The table below lists the formation energy and density of 12 crystals that contain potassium, as calculated with SCAN in GPAW 26.7.0. The mean atomic mass is included for reference. It is determined by the formula, not by the calculations.

| crystal | structure | formation energy (eV/atom) | mean atomic mass (u) | density (g/cm³) |
|---|---|---|---|---|
| KW3 | Fm-3m | 1.88 | 148 | 14.221 |
| KAu5 | P6/mmm | -0.28 | 171 | 13.384 |
| KGaS2 | I-42d | -1.19 | 43 | 2.861 |
| KNaSe | half-Heusler | -1.20 | 47 | 2.450 |
| KPbBr3 | cubic perovskite | -1.41 | 97 | 3.943 |
| KPbCl3 | cubic perovskite | -1.61 | 71 | 3.307 |
| KSr2AsI2 | P-6m2 | -1.65 | 91 | 3.940 |
| KSr2AsBr2 | P-6m2 | -1.83 | 75 | 3.657 |
| CsKPdF6 | F-43m | -2.31 | 44 | 4.179 |
| CsKPtF6 | F-43m | -2.38 | 53 | 5.065 |
| CsKNiF6 | F-43m | -2.49 | 38 | 3.825 |
| K2SiF6 | Fm-3m | -3.38 | 24 | 2.849 |

The formation energy ranges from -3.38 eV/atom for K2SiF6 to 1.88 eV/atom for KW3. A tendency is apparent: where the mean atomic mass is higher, the formation energy is usually higher as well. One exception is KSr2AsBr2, compared with KGaS2. Although the mean atomic mass of KSr2AsBr2 is higher (75 u against 43 u), its formation energy (-1.83 eV/atom) is lower than that of KGaS2 (-1.19 eV/atom). A further exception concerns KSr2AsI2 and KNaSe: KSr2AsI2 has the higher mean atomic mass (91 u against 47 u), yet its formation energy (-1.65 eV/atom) is lower than that of KNaSe (-1.20 eV/atom). No monotonic trend in formation energy is seen down the group in the series CsKNiF6 -2.49 eV/atom, CsKPdF6 -2.31 eV/atom, CsKPtF6 -2.38 eV/atom.